### Results for films with (110) faces: ionisation energy, mean nearest-neighbour distance and minimum direct gap

Below are 9 films with (110) faces. Their ionisation energy, mean nearest-neighbour distance and minimum direct gap come from PBEsol calculations run in the unnamed code.

```
crystal         crystal structure                     film  ionisation energy (eV)  mean nearest-neighbour distance (Å)  minimum direct gap (eV)
BeO(110)                 P4_2/mnm                    8.2 Å                    7.13                               1.5732                     5.38
SrF2(110)                fluorite                    6.1 Å                    6.29                               2.4292                     5.36
Cd2SeS(110)                 I-42d                    8.4 Å                    5.85                               2.5035                     1.51
LiGe2N3(110)               Cmc2_1                   14.3 Å                    5.76                               1.8467                     2.57
HfCu2Se3(110)                C2/m                    3.7 Å                    5.43                               2.3462                     1.14
AlAs(110)                       –  14 Å, As at the surface                    5.37                               2.4432                     1.32
InCuSe2(110)                I-42d                    6.1 Å                    5.15                               2.3986                     0.95
AlGaInAs3(110)             C222_1                   11.0 Å                    4.59                               2.5322                     0.39
KNaSe(110)           half-Heusler                    7.7 Å                    3.97                               3.0242                     1.88
```

Sorting by ionisation energy roughly sorts by mean nearest-neighbour distance as well, but in the opposite direction. Cd2SeS(110) and InCuSe2(110) go the other way. Although the ionisation energy of Cd2SeS(110) is higher (5.85 eV versus 5.15 eV), its mean nearest-neighbour distance of 2.5035 Å is larger than the 2.3986 Å found for InCuSe2(110). A further case is SrF2(110) compared with LiGe2N3(110). Although SrF2(110) has the higher ionisation energy of the two, at 6.29 eV against 5.76 eV, it shows the larger mean nearest-neighbour distance, 2.4292 Å against 1.8467 Å.